Films that contain mercury compared by mean nearest-neighbour distance, band gap and ionisation energy

The 9 films that contain mercury in this table are compared by mean nearest-neighbour distance, band gap and ionisation energy. The calculations used PBEsol and were run in the unnamed code.

```
crystal             crystal structure                     film  mean nearest-neighbour distance (Å)  band gap (eV)  ionisation energy (eV)
Hg5Te3Se2(110)                      –  12 Å, Se at the surface                                 2.71           0.22                    5.08
MgZnHgTe3(100)                   Imm2                    8.9 Å                                 2.68           1.32                    5.25
Ag2HgSiTe4(100)                 I-42m                   12.6 Å                                 2.59           0.88                    5.40
Hg5Ge3Pb2S5(11-20)                  –   9 Å, Pb at the surface                                 2.54           0.58                    4.17
Cd3Hg2SeS4(100)                 I-4m2                    4.2 Å                                 2.46           1.45                    5.51
MgCdHg3S5(100)                   Imm2                    8.3 Å                                 2.46           1.14                    5.78
CdHg4S5(11-20)                    R3m                    4.1 Å                                 2.45           1.33                    5.58
ZnHgS2(10-10)                  P6_3mc                   10.2 Å                                 2.33           0.73                    5.49
AlAgHg2S4(100)                  I-42m                   14.4 Å                                 2.33           1.06                    6.27
```

With some exceptions, the crystals with higher ionisation energies are those with smaller mean nearest-neighbour distances. MgCdHg3S5(100) and ZnHgS2(10-10) run against this tendency. Although the ionisation energy of MgCdHg3S5(100) is higher, 5.78 eV as against 5.49 eV, its mean nearest-neighbour distance (2.46 Å) is larger than that of ZnHgS2(10-10) (2.33 Å). Another exception is MgZnHgTe3(100). Its ionisation energy of 5.25 eV is higher than the 4.17 eV of Hg5Ge3Pb2S5(11-20), yet its mean nearest-neighbour distance, 2.68 Å, is larger than that of Hg5Ge3Pb2S5(11-20) (2.54 Å).